## Crystals that contain palladium: shear modulus, elastic constant C11, mean nearest-neighbour distance and elastic constant C12

The table gives calculated values for 11 crystals that contain palladium. It shows the shear modulus, elastic constant C11, mean nearest-neighbour distance and elastic constant C12. We used PET-OMat-S in UPET 0.3.1 for all of them.

```
crystal            shear modulus (GPa)  C11 (GPa)  mean nearest-neighbour distance (Å)  C12 (GPa)
NiPdSi (P6_3/mmc)                   66     308.41                                 2.43      186.4
CuAgPd2 (Heusler)                   25     137.21                                 2.70      129.7
Ti2PdSi2 (P4/mbm)                   94     278.16                                 2.46       97.2
Al2AuPd (Heusler)                   20     145.61                                 2.72      136.9
Co2Ni2CuPd (P3m1)                   79     311.23                                 2.48      127.2
LiMgHgPd (F-43m)                    14      72.06                                 2.83       69.0
CoPdRu2Si8 (R3m)                    38     193.38                                 2.39      125.8
Fe3Pd (P-3m1)                       86     302.88                                 2.50      116.5
Au5Pd3 (I4/mmm)                     28     179.20                                 2.86      118.2
FeNi6Pd (P4/mmm)                    86     254.43                                 2.49      155.3
Co2Ni4Pd (R-3m)                     90     326.08                                 2.47      124.7
```

The shear modulus is highest for Ti2PdSi2, at 94 GPa. It is lowest for LiMgHgPd, at 14 GPa. The elastic constant C11 and the shear modulus tend to rise together. A crystal with a higher elastic constant C11 usually has a higher shear modulus too. The trend does not hold for Co2Ni2CuPd and Ti2PdSi2. Co2Ni2CuPd has an elastic constant C11 of 311.23 GPa and Ti2PdSi2 one of 278.16 GPa. Still, the shear modulus of Co2Ni2CuPd is lower: 79 GPa against 94 GPa. One more exception is NiPdSi compared with FeNi6Pd. Its elastic constant C11 is higher, 308.41 GPa against 254.43 GPa. Its shear modulus is lower, 66 GPa against 86 GPa. The 4 crystals that contain nickel have a mean shear modulus of 80 GPa. For the rest, the mean is 44 GPa.